Calculated density and lattice parameter c for crystals of space group Pmn2_1

We calculated density and lattice parameter c for 11 crystals of space group Pmn2_1 with PW91, using SIESTA 5.4.2. The table gives the results.

\begin{tabular}{lrr}
\hline
crystal & density (g/cm³) & c (Å) \\
\hline
LiYTi2O6 & 4.34 & 5.253 \\
MgZnTe2 & 4.41 & 7.358 \\
ZrTiSi2 & 4.91 & 5.198 \\
YTi2AgO6 & 5.59 & 5.377 \\
HfTi3Si4 & 5.78 & 5.090 \\
Al2CoNi & 5.83 & 4.982 \\
TiPdSi2 & 5.91 & 5.098 \\
CoNiSi2 & 5.97 & 5.801 \\
YTi2AuO6 & 6.50 & 5.470 \\
ZrTiGe2 & 6.61 & 5.316 \\
HfTiN & 9.46 & 5.111 \\
\hline
\end{tabular}

The lattice parameter c is largest for MgZnTe2, at 7.358 Å, and smallest for Al2CoNi, at 4.982 Å. In this set, the lattice parameter c does not follow the density in any clear way. LiYTi2O6 and MgZnTe2 have nearly the same density (4.34 g/cm³ and 4.41 g/cm³) but clearly different lattice parameter c (5.253 Å and 7.358 Å). Averaged over the 8 crystals that contain titanium, the lattice parameter c is 5.239 Å. For the rest it is 6.047 Å.